**Films with (100) faces: ionisation energy and band gap**

The table lists the ionisation energy and band gap of 9 films with (100) faces, all calculated with HSE06@PBE in GPAW 26.7.0. The crystal structures had been relaxed beforehand with a different method, PBE.

```
crystal        crystal structure    film  ionisation energy (eV)  band gap (eV)
Ga2O3(100)                  C2/m  12.1 Å                   8.400          3.649
CsLiTeO4(100)                I-4   9.1 Å                   8.132          4.477
ZrO2(100)               I4_1/amd  10.1 Å                   7.722          5.665
Ta2O5(100)                  Cmmm   7.7 Å                   7.687          4.401
In2Se3(100)                 Imm2   8.3 Å                   6.587          2.380
Li3PS4(100)                I-42m  14.0 Å                   6.523          3.123
Al3B2P5(100)                Imm2   3.6 Å                   6.100          2.183
Al2GaP3(100)               I-4m2   5.8 Å                   6.016          1.151
GaInTeSe(100)                 C2   4.2 Å                   5.685          1.926
```

The ionisation energy and the band gap largely go together: a higher ionisation energy usually comes with a larger band gap. Ga2O3(100) and ZrO2(100) provide a counterexample. The ionisation energy of Ga2O3(100) is higher (8.400 eV against 7.722 eV), but the band gap of Ga2O3(100) is smaller (3.649 eV against 5.665 eV).